Results on bulk modulus, minimum optical phonon frequency and volume per atom for crystals that contain niobium

For 13 crystals that contain niobium, the bulk modulus, minimum optical phonon frequency and volume per atom have been calculated with PET-MAD-S 1.6, using UPET. The results are collected in the table below.

| crystal | structure | bulk modulus (GPa) | min. optical phonon at Γ (cm⁻¹) | volume per atom (Å³) |
|---|---|---|---|---|
| NbMo3C2N2 | Pmm2 | 270 | 179.4 | 10.511 |
| NbW2SiGe5 | Cm | 162 | 140.7 | 15.141 |
| NbMoAs4 | Cm | 119 | 127.0 | 17.793 |
| TaNbAsN | Cm | 216 | 125.7 | 13.972 |
| ZrTa2NbSi2 | Fmm2 | 160 | 115.4 | 16.803 |
| NbRu11 | R32 | 248 | 109.5 | 13.871 |
| TiNbAlC | P6_3mc | 155 | 91.9 | 14.109 |
| Ta2NbC3 | P-3m1 | 240 | 83.3 | 11.178 |
| Ta5Nb | P2/m | 130 | 62.1 | 18.177 |
| HfNb2C | P6_3/mmc | 158 | 36.5 | 16.147 |
| Ti2NbRu4Mo | Pmmm | 182 | −47.6 | 14.948 |
| TaNb6N7 | R-3m | 249 | −65.2 | 10.827 |
| TaNb3N4 | Cmmm | 250 | −311.3 | 10.766 |

The highest bulk modulus in the table belongs to NbMo3C2N2 (270 GPa), the lowest to NbMoAs4 (119 GPa). On the whole, bulk modulus and volume per atom move in opposite directions across the table, although individual crystals depart from this. This does not hold for NbW2SiGe5 and TiNbAlC. The bulk modulus is 162 GPa for NbW2SiGe5 and 155 GPa for TiNbAlC, while the volume per atom is 15.141 Å³ and 14.109 Å³, so the volume per atom of NbW2SiGe5 is larger. Averaged over the 4 crystals that contain nitrogen, the bulk modulus is 246 GPa. For the remaining crystals the mean is 173 GPa. NbRu11 and TaNb3N4 show that a similar bulk modulus need not imply a similar volume per atom: their bulk moduli are 248 GPa and 250 GPa, their volumes per atom 13.871 Å³ and 10.766 Å³.

As is customary, imaginary phonon frequencies are reported in the table as negative numbers. Their occurrence indicates that this form of the structure is not stable.